# Results for films with (110) faces: mean nearest-neighbour distance and surface energy

Calculations with MACE-MPA-0, carried out in MACE, provided the mean nearest-neighbour distance and surface energy of the 11 films with (110) faces given in the table.

| crystal | crystal structure | film | mean nearest-neighbour distance (Å) | surface energy (J/m²) |
|---|---|---|---|---|
| LaHg(110) | CsCl type | 5.5 Å | 3.324 | 0.7 |
| AlP(110) | zinc blende | 5.8 Å | 2.323 | 0.8 |
| MgNi2Sn(110) | Heusler | 4.4 Å | 2.600 | 0.9 |
| YNbO4(110) | C2/c | 14.4 Å | 1.968 | 1.1 |
| Al2Ru(110) | I4/mmm | 4.5 Å | 2.596 | 1.6 |
| TiNb(110) | I4_1/amd | 4.6 Å | 2.654 | 1.8 |
| AlRh(110) | CsCl type | 6.4 Å | 2.572 | 1.9 |
| NbO(110) | Pm-3m | 6.9 Å | 2.012 | 2.1 |
| WMoN(110) | I4_1md | 7.5 Å | 2.050 | 2.3 |
| BeCo(110) | CsCl type | 7.3 Å | 2.240 | 2.7 |
| Mo(110) | bcc | 13.4 Å | 2.691 | 2.8 |

Within this set, the mean nearest-neighbour distances and surface energies show no evident correlation.